The table below gives the formation energy, degree of spin polarisation near the Fermi level and density of states near the Fermi level of 12 crystals that contain oxygen. I calculated all values with PBEsol in GPAW.

| crystal | formation energy (eV/atom) | degree of spin polarisation (%) | DOS within 0.2 eV of the Fermi level (states/eV per atom) |
|---|---|---|---|
| La2AlCoO6 (P4/mmm) | −2.8232 | 73.6 | 0.34 |
| La2CoO4 (I4/mmm) | −2.6655 | 66.8 | 0.38 |
| LaTi2RuO6 (Cm) | −2.4609 | 99.5 | 0.24 |
| La2NiSnO6 (P4/mmm) | −2.3141 | 8.0 | 0.15 |
| LaVSO2 (P4/mmm) | −2.2376 | 29.0 | 0.55 |
| Y2NiSnO6 (P4/mmm) | −2.1117 | 14.5 | 0.20 |
| Sr2FePbO6 (I4/m) | −1.8686 | 49.1 | 0.29 |
| NbMn2FeO6 (R3) | −1.7553 | 74.3 | 0.42 |
| BaMn3O4 (Cmmm) | −1.5510 | 42.1 | 0.42 |
| BaFe3O4 (Cmmm) | −1.3376 | 81.1 | 0.53 |
| MoSeO4 (Cmmm) | −1.1152 | 23.0 | 0.49 |
| FeCoBi2O6 (C2/m) | −1.0858 | 70.6 | 0.58 |

The density of states near the Fermi level does not follow the degree of spin polarisation near the Fermi level in any evident way here. LaTi2RuO6 has the highest degree of spin polarisation near the Fermi level in the table, at 99.5 %, while La2NiSnO6 has the lowest, at 8.0 %. Whether each of these crystals can actually be made is not shown by such calculations. Some are known only on paper.